# Calculated values of bulk modulus, elastic constant C11, Young's modulus and elastic constant C13 for crystals that contain sulfur

The table lists the bulk modulus, elastic constant C11, Young's modulus and elastic constant C13 of 6 crystals that contain sulfur, which we calculate with CHGNet 0.3.0+D3(BJ) in the chgnet package.

<table>
<tr><th>crystal</th><th>bulk modulus (GPa)</th><th>C11 (GPa)</th><th>Young's modulus (GPa)</th><th>C13 (GPa)</th></tr>
<tr><td>Zn2SeS (R3m)</td><td>84.8</td><td>107.0</td><td>42</td><td>73.13</td></tr>
<tr><td>Al2SeS (P-3m1)</td><td>54.3</td><td>92.7</td><td>46</td><td>28.33</td></tr>
<tr><td>ZnCdSeS (P3m1)</td><td>59.7</td><td>78.2</td><td>39</td><td>48.27</td></tr>
<tr><td>MgZnSeS (P3m1)</td><td>56.5</td><td>73.2</td><td>29</td><td>44.15</td></tr>
<tr><td>Hg2SeS (R3m)</td><td>52.8</td><td>68.5</td><td>26</td><td>44.70</td></tr>
<tr><td>Mg2SeS (R3m)</td><td>44.0</td><td>48.6</td><td>14</td><td>39.61</td></tr>
</table>

Crystals with a higher elastic constant C11 mostly have a higher bulk modulus as well. Al2SeS and ZnCdSeS go against this tendency. The elastic constant C11 of Al2SeS is higher (92.7 GPa against 78.2 GPa), yet its bulk modulus is lower (54.3 GPa against 59.7 GPa). Mg2SeS gives the lowest bulk modulus we find in this table, 44.0 GPa, while Zn2SeS gives the highest bulk modulus, 84.8 GPa.